## Table of calculated defect formation energy, maximum shift of a host atom and outward shift of the neighbours: point defects in crystals that contain niobium

The table below lists the defect formation energy, maximum shift of a host atom and outward shift of the neighbours of 8 point defects in crystals that contain niobium. All values were calculated with MACE-MPA-0 in MACE.

| crystal | crystal structure | defect | defect formation energy (eV) | max. shift of a host atom (Å) | mean outward shift of neighbours (Å) |
|---|---|---|---|---|---|
| TaNbC2 | P-6m2 | Ta-on-Nb antisite, cell of 32 atoms | -0.2 | 0.02 | -0.019 |
| Y2TaNbO8 | P2 | O vacancy (site 2 of 4), cell of 23 atoms | 5.7 | 0.19 | 0.184 |
| K2TaNbO6 | P4/mmm | O vacancy (next to 2 Ta), cell of 29 atoms | 5.1 | 0.16 | 0.159 |
| Nb15In | Pm-3m | In-on-Nb antisite (site 2 of 4), cell of 32 atoms | 0.0 | 0.09 | 0.053 |
| HfNbN2 | P-6m2 | N vacancy, cell of 35 atoms | 2.3 | 0.08 | 0.007 |
| NbSiC2 | P3m1 | C-on-Si antisite, cell of 36 atoms | 4.1 | 0.43 | -0.270 |
| TiNbRu2 | P4/mmm | Ru vacancy, cell of 31 atoms | 1.7 | 0.17 | -0.130 |
| NbN | NiAs type | Nb vacancy, cell of 35 atoms | -0.8 | 0.07 | 0.056 |

Of the crystals in the table, the C-on-Si antisite in NbSiC2 has the largest maximum shift of a host atom, at 0.43 Å, and the Ta-on-Nb antisite in TaNbC2 has the smallest, at 0.02 Å. The maximum shift of a host atom and the defect formation energy mostly move in the same direction. A crystal with a larger maximum shift of a host atom usually also has a higher defect formation energy. One exception: the In-on-Nb antisite in Nb15In has a larger maximum shift of a host atom than the N vacancy in HfNbN2 (0.09 Å against 0.08 Å), while the defect formation energy of the In-on-Nb antisite in Nb15In is lower (0.0 eV against 2.3 eV). The energies listed assume neutral defects and atoms exchanged with the pure elements.